We computed the lattice parameter c, mean nearest-neighbour distance and transverse speed of sound of 9 crystals of space group C222_1 with PET-MAD-S 1.6 in UPET 0.3.1. The values are listed below.

```
crystal     c (Å)  mean nearest-neighbour distance (Å)  transverse speed of sound (km/s)
AlGa2AsN2    4.89                                 2.04                               3.8
Al3AsP2      5.54                                 2.39                               4.0
In3SbP2      6.10                                 2.61                               2.3
BaCaSi4      6.50                                 2.66                               2.8
BaSrSi4      6.62                                 2.71                               2.8
Si2Ge3Sn     5.74                                 2.45                               2.9
AlGaInSb2P   6.04                                 2.57                               2.5
AlGa2Sb2As   5.99                                 2.54                               2.6
Si4GeSn      5.66                                 2.42                               3.5
```

Among the crystals in the table, Al3AsP2 has the highest transverse speed of sound (4.0 km/s) and In3SbP2 has the lowest transverse speed of sound (2.3 km/s). Looking down the table, one sees that the mean nearest-neighbour distance mostly runs opposite to the transverse speed of sound: crystals with a higher transverse speed of sound usually have a smaller mean nearest-neighbour distance. A comparison of BaSrSi4 with AlGaInSb2P runs against this tendency: BaSrSi4 has a higher transverse speed of sound (2.8 km/s against 2.5 km/s), and yet its mean nearest-neighbour distance, 2.71 Å, is larger than the 2.57 Å of AlGaInSb2P.